### Table of densities of states near the Fermi level for crystals that contain gallium

For 12 crystals that contain gallium, this entry gives densities of states near the Fermi level as obtained from PBEsol calculations in CP2K. Structural relaxation preceded these calculations and was done with PBE. Being fixed by the formula, the mean atomic mass is listed for reference and was not calculated.

| crystal | DOS within 0.2 eV of the Fermi level (states/eV per atom) | mean atomic mass (u) |
|---|---|---|
| BaZn2Ga2 (P4/nmm) | 0.48 | 82 |
| MnGa (P4/mmm) | 0.47 | 62 |
| KZn2Ga2 (P4/nmm) | 0.45 | 62 |
| TaGaGeC (P3m1) | 0.42 | 84 |
| GaNi2As (Pmn2_1) | 0.40 | 66 |
| Ga3CoCu (P3m1) | 0.31 | 66 |
| ZrGa3 (I4/mmm) | 0.28 | 75 |
| LiGaAg2 (Heusler) | 0.28 | 73 |
| Lu3Ga5Ni (P-62m) | 0.27 | 104 |
| GaAu (Pnma) | 0.25 | 133 |
| La3GaBr3 (Pm-3m) | 0.24 | 104 |
| Ga4Sb3As (P3m1) | 0.04 | 90 |

Between Ga4Sb3As, at 0.04 states/eV per atom, and BaZn2Ga2, at 0.48 states/eV per atom, lie all other densities of states near the Fermi level of the table. In most cases, a crystal whose mean atomic mass is higher has a lower density of states near the Fermi level. BaZn2Ga2 runs against this tendency: its mean atomic mass of 82 u is higher than that of GaNi2As (66 u), yet its density of states near the Fermi level, 0.48 states/eV per atom, is higher than the 0.40 states/eV per atom of GaNi2As.